**Results for crystals of space group P3m1: densities of states near the Fermi level**

I computed the densities of states near the Fermi level for 12 crystals of space group P3m1 with PW91, using FLEUR MaX-R8.1, and collect the results in the following table. The structures used here had already been relaxed with PBEsol. The column of mean atomic mass needs no calculation, since the formula determines it.

```
crystal     DOS within 0.2 eV of the Fermi level (states/eV per atom)  mean atomic mass (u)
Ga2InBi3                                                         0.12                   147
ZrTiMoN3                                                         0.49                    46
InCu2Au                                                          0.26                   110
InAg2Au                                                          0.21                   132
TiAl2Cu                                                          0.73                    41
NbCrC                                                            0.48                    52
NbCrGe                                                           0.75                    73
NbCrSi                                                           0.87                    58
Al5NiCuPt2                                                       0.50                    72
CoRu                                                             1.02                    80
TiTa                                                             1.45                   114
Zr2MoC2N                                                         0.37                    53
```

- I find the highest density of states near the Fermi level for TiTa (1.45 states/eV per atom) and the lowest for Ga2InBi3 (0.12 states/eV per atom).
- Sorting the crystals by mean atomic mass does not bring their density of states near the Fermi level into any recognisable order.
- I average the density of states near the Fermi level separately: 0.20 states/eV per atom for the 3 crystals that contain indium, and 0.74 states/eV per atom for the rest.
- I find no steady trend in the density of states near the Fermi level as one element is replaced by the next heavier one in its group: NbCrC 0.48 states/eV per atom, NbCrSi 0.87 states/eV per atom, NbCrGe 0.75 states/eV per atom.